The table lists defect formation energy, maximum gap near the Fermi level and outward shift of the neighbours for 9 point defects in crystals that contain bismuth. I calculated every value with PBEsol, running VASP.

```
crystal	crystal structure	defect	defect formation energy (eV)	max. gap near the Fermi level (eV)	mean outward shift of neighbours (Å)
Bi2SeO2	I4/mmm	Bi vacancy, cell of 24 atoms	4.5	1.168	0.1
BiSbO4	C2/c	O vacancy (3-fold site), cell of 35 atoms	3.0	1.847	0.1
Na3BiSe4	I-43m	Bi vacancy, cell of 31 atoms	0.4	0.650	-0.8
Ca2Mg4Bi3As	P3m1	Mg-on-Ca antisite (6-fold site), cell of 30 atoms	1.7	0.294	-0.1
BiSb3Te6	–	Te vacancy (site 5 of 6), sheet, cell of 19 atoms	1.2	0.420	-0.1
BiSbTe2Se	Cm	Te vacancy (site 3 of 4), cell of 29 atoms	1.4	0.218	-0.1
BiSbSe3	–	Bi vacancy, sheet, cell of 34 atoms	3.0	0.692	0.0
ScBiTeO2	Fmm2	Bi-on-Sc antisite, −2% biaxial strain in the (110) plane, cell of 25 atoms	4.9	0.728	0.1
LaAl2BiO6	I-42m	La-on-Bi antisite, cell of 40 atoms	-6.3	3.272	0.0
```

Looking at defect formation energy, the Bi-on-Sc antisite in ScBiTeO2 comes out highest at 4.9 eV and the La-on-Bi antisite in LaAl2BiO6 lowest at −6.3 eV. On the whole, the outward shift of the neighbours rises with the defect formation energy in this table. Against this, the Mg-on-Ca antisite in Ca2Mg4Bi3As has a higher defect formation energy than the La-on-Bi antisite in LaAl2BiO6 (1.7 eV against −6.3 eV), while its outward shift of the neighbours is smaller: −0.1 Å against 0.0 Å. These are neutral defects. The energies assume the atoms are exchanged with the pure elements.